I calculated the band gaps of 11 crystals of space group C2/m with mBJ in VASP, and the table below lists the results. I used structures relaxed beforehand with PBEsol. Mean atomic masses follow from the formulas alone.

| crystal | mean atomic mass (u) | band gap (eV) |
|---|---|---|
| Na7LiO4 | 19.32 | 4.175 |
| LiFeS2O8 | 21.24 | 2.368 |
| Al5GaN6 | 24.06 | 4.864 |
| Y2Si2O7 | 31.45 | 6.912 |
| HfSi2GeO8 | 36.27 | 4.929 |
| HfSi2Ge4SnO16 | 37.49 | 3.917 |
| LiCu7O4 | 42.98 | 1.148 |
| MgZn2CdSn2O8 | 45.21 | 2.335 |
| LiBiO3 | 52.78 | 2.218 |
| KTlO | 86.49 | 2.143 |
| SnPb4Te5 | 158.55 | 0.854 |

The band gap of Y2Si2O7, 6.912 eV, is the largest band gap here, while that of SnPb4Te5, 0.854 eV, is the smallest band gap. Crystals with a larger band gap mostly have a lower mean atomic mass, though not in every case. One exception is Y2Si2O7: its band gap is larger than that of Na7LiO4 (6.912 eV against 4.175 eV), yet its mean atomic mass is higher (31.45 u against 19.32 u).